Computed volume per atom, density and formation energy for crystals of space group Cm that contain germanium

Using r2SCAN as implemented in VASP, we computed the volume per atom, density and formation energy of 9 crystals of space group Cm that contain germanium. The table below summarizes these values.

| crystal | volume per atom (Å³) | density (g/cm³) | formation energy (eV/atom) |
|---|---|---|---|
| Hf2TiGeO8 | 12.933 | 6.5 | −3.15 |
| Cu2HgGeTe3S | 26.307 | 6.4 | −0.19 |
| W4Si5Ge3 | 14.035 | 10.8 | −0.12 |
| Ge3Sn | 25.743 | 5.4 | 0.07 |
| MgGe2SnAs4 | 25.188 | 4.8 | 0.10 |
| ZrSi5Ge6 | 21.189 | 4.4 | 0.10 |
| Si3GeSn2 | 24.818 | 4.4 | 0.12 |
| Si8Ge3C5 | 13.709 | 3.8 | 0.19 |
| Si3Ge5C2 | 17.015 | 4.6 | 0.35 |

Sorting the crystals by formation energy brings no visible order to their volume per atom. The 3 crystals that contain tin have a mean volume per atom of 25.250 Å³, while the others average 17.531 Å³.